### Net spin moments per atom calculated for crystals that contain selenium

The table lists the net spin moments per atom of 9 crystals that contain selenium, as calculated with RPBE in VASP. All crystal structures had first been relaxed with PBEsol before the values were calculated. Mean atomic masses are obtained from the formulas alone and were not calculated.

| crystal | mean atomic mass (u) | net moment per atom (μB) |
|---|---|---|
| Fe4TeSeO12 (Cmmm) | 35 | 0.30 |
| VSeO (Pmn2_1) | 49 | 0.41 |
| MnSe (rock salt) | 67 | 2.22 |
| Fe5CuSe6 (P-3m1) | 68 | 0.42 |
| NbCrSe2 (P-6m2) | 76 | 1.05 |
| ZrVSe4 (Pc) | 76 | 0.17 |
| Cr2TeSe (Amm2) | 78 | 0.00 |
| Mn2TeSe (C222) | 79 | 0.00 |
| Fe2TeSe (C222) | 80 | 0.00 |

A close match in the mean atomic mass is found between MnSe and Fe5CuSe6 (67 u and 68 u). Their net spin moments per atom, 2.22 μB and 0.42 μB, are clearly apart. Where the mean atomic mass is higher, the net spin moment per atom is, as a rule, smaller. Against this trend, the net spin moment per atom of NbCrSe2 (1.05 μB) is larger than that of Fe4TeSeO12 (0.30 μB), even though the mean atomic mass of NbCrSe2 (76 u) is higher than that of Fe4TeSeO12 (35 u). For the 4 crystals that contain tellurium, the net spin moment per atom averages 0.07 μB, whereas the remaining crystals average 0.85 μB.